This table collects calculated ionisation energy, minimum direct gap and electron affinity for 7 films with (100) faces, obtained with r2SCAN in the unnamed plane-wave code.

| crystal | crystal structure | film | ionisation energy (eV) | minimum direct gap (eV) | electron affinity (eV) |
|---|---|---|---|---|---|
| TiWO5(100) | Pmn2_1 | 9.5 Å | 6.8 | 1.88 | 5.340 |
| SrAlGaSe4(100) | P4/nbm | 7.7 Å | 6.4 | 2.94 | 3.517 |
| Ag2HgGeSe4(100) | I-42m | 14.7 Å | 6.1 | 0.77 | 5.373 |
| Ag3PSe4(100) | Pmn2_1 | 15.7 Å | 5.5 | 1.33 | 4.275 |
| Zn2CdTe3(100) | I-4m2 | 6.6 Å | 5.4 | 2.03 | 3.533 |
| HfO2(100) | P4_2/nmc | 5.3 Å | 4.9 | 3.10 | 1.838 |
| SrS3(100) | Aea2 | 6.7 Å | 4.9 | 1.47 | 3.433 |

As a tendency, the electron affinity and the minimum direct gap move in opposite directions. Zn2CdTe3(100) and SrS3(100) are one exception to this tendency: Zn2CdTe3(100) has the larger electron affinity (3.533 eV against 3.433 eV), yet its minimum direct gap is larger (2.03 eV against 1.47 eV). The values of minimum direct gap span from 3.10 eV for HfO2(100) down to 0.77 eV for Ag2HgGeSe4(100).